**Calculated density, formation energy and volume per atom of crystals that contain iridium**

The table below lists the density, formation energy and volume per atom of 12 crystals that contain iridium, as calculated with PET-OMAD-S in UPET 0.3.1. The mean atomic mass is included for reference. It is obtained from the formula and does not depend on the calculations.

| crystal | density (g/cm³) | mean atomic mass (u) | formation energy (eV/atom) | volume per atom (Å³) |
|---|---|---|---|---|
| PdIr5 (P-3m1) | 20.962 | 178 | 0.0253 | 14.094 |
| AgIr3 (P4/mmm) | 19.338 | 171 | 0.1810 | 14.695 |
| Au3Pd2Ir (C2/m) | 17.698 | 166 | 0.1139 | 15.575 |
| PdIr (R-3m) | 17.376 | 149 | 0.0273 | 14.270 |
| IrRu (C2/m) | 17.832 | 147 | -0.0230 | 13.656 |
| IrRu3 (Pmm2) | 15.261 | 124 | -0.0309 | 13.477 |
| IrSi (Pnma) | 13.086 | 110 | -0.7284 | 13.977 |
| Cu3Ir (Cu3Au type) | 13.165 | 96 | 0.1252 | 12.072 |
| Al2Ir (antifluorite) | 8.145 | 82 | -0.6051 | 16.730 |
| Al3Cu3Ir2 (P-6m2) | 9.521 | 82 | -0.3089 | 14.302 |
| Al4Rh3Ir (Im-3m) | 9.600 | 76 | -1.0567 | 13.165 |
| ZrNb2IrSi4 (Pm) | 7.952 | 73 | -0.6449 | 15.180 |

The data do not show any evident connection between the density and the volume per atom. Throughout, the density is computed from the mean atomic mass and the volume per atom: the former, in u, is divided by the latter, in Å³, and the quotient is multiplied by 1.6605 to yield g/cm³. The largest volume per atom in the table belongs to Al2Ir (16.730 Å³), the smallest to Cu3Ir (12.072 Å³).